### Surface energy and mean nearest-neighbour distance for a set of films with (001) faces

The following table gathers calculated surface energy and mean nearest-neighbour distance for 9 films with (001) faces. The calculations were performed in GPAW at the PBE level.

```
crystal      crystal structure    film  surface energy (J/m²)  mean nearest-neighbour distance (Å)
Fe(001)                  Fd-3m   6.1 Å                   2.57                               2.3733
ZrHfO4(001)               P2_1  15.8 Å                   1.99                               2.0636
GeO2(001)             P4_32_12   7.3 Å                   1.41                               1.7430
Al3Ru2(001)             I4/mmm  14.3 Å                   1.29                               2.5425
CuP2(001)               P2_1/c  13.9 Å                   1.13                               2.2299
Al(001)                    fcc  22.2 Å                   0.96                               2.8543
SrSi2(001)              P4_332   8.2 Å                   0.83                               2.6143
LiCl(001)            rock salt   7.7 Å                   0.12                               2.5163
CsCl(001)            rock salt  10.6 Å                   0.09                               3.5076
```

There is a general tendency for the mean nearest-neighbour distance to be smaller in those crystals whose surface energy is higher. Compare Fe(001) with GeO2(001): the surface energy is higher for Fe(001) (2.57 J/m², against 1.41 J/m²), whereas the mean nearest-neighbour distance is larger (2.3733 Å, against 1.7430 Å). Likewise, Al(001) has a higher surface energy than LiCl(001) (0.96 J/m² and 0.12 J/m² respectively), but the mean nearest-neighbour distance of Al(001), at 2.8543 Å, is larger than that of LiCl(001), at 2.5163 Å. Of the crystals in the table, Fe(001) has the highest surface energy, at 2.57 J/m², and CsCl(001) the lowest, at 0.09 J/m².